### Computed surface energy and mean nearest-neighbour distance of selected films that contain tungsten

This table lists the surface energy and mean nearest-neighbour distance of 9 films that contain tungsten, calculated with MACE-MPA-0 in MACE.

```
crystal       crystal structure    film  surface energy (J/m²)  mean nearest-neighbour distance (Å)
WAs(110)                 I4_1md   5.9 Å                  1.142                               2.5102
TaWGe4(100)                Cmmm   4.7 Å                  1.216                               2.6726
Nb3WSi8(010)               Immm   8.1 Å                  1.965                               2.5758
WMoSi4(100)                Cmmm   9.0 Å                  2.073                               2.5401
WMo4(010)                  Fmmm   4.4 Å                  2.641                               2.6202
WMo(100)                   C2/m   4.4 Å                  2.814                               2.6349
NbWMo(100)                 Fmm2   7.9 Å                  3.176                               2.6503
W2Mo(001)                  Fmmm  13.5 Å                  3.179                               2.7197
W4Mo3(101)               I4/mmm   9.3 Å                  3.721                               2.6771
```

As a tendency, the surface energy is higher for crystals whose mean nearest-neighbour distance is larger. The tendency does not hold for TaWGe4(100) and WMo4(010). Although the mean nearest-neighbour distance of TaWGe4(100) is larger (2.6726 Å compared with 2.6202 Å), its surface energy, 1.216 J/m², is lower than that of WMo4(010), 2.641 J/m². W2Mo(001) shows the largest mean nearest-neighbour distance in the set, 2.7197 Å, while WAs(110) shows the smallest, 2.5102 Å.